Below are the lattice parameter a and effective hole mass of 8 crystals of space group R3 that contain oxygen. None of these numbers comes from experiment. They were all calculated in GPAW at the PBEsol level.

| crystal | a (Å) | hole mass (mₑ) |
|---|---|---|
| HfCd2GeO6 | 5.395 | 2.20 |
| MgCdSn2O6 | 5.385 | 2.17 |
| Lu2ScAlO6 | 5.363 | 1.81 |
| LuScAlInO6 | 5.338 | 1.96 |
| Mg2HfSnO6 | 5.286 | 1.85 |
| ScGa3O6 | 5.113 | 1.96 |
| Al2GaInO6 | 5.052 | 1.86 |
| Mg2TiGeO6 | 5.025 | 1.59 |

There is a trend here. As the effective hole mass goes up, the lattice parameter a tends to go up too. Expect some exceptions. The trend does not hold for every pair. Compare ScGa3O6 with Lu2ScAlO6. The effective hole mass of ScGa3O6 is 1.96 mₑ, that of Lu2ScAlO6 is 1.81 mₑ. But the lattice parameter a of ScGa3O6 is smaller, at 5.113 Å against 5.363 Å.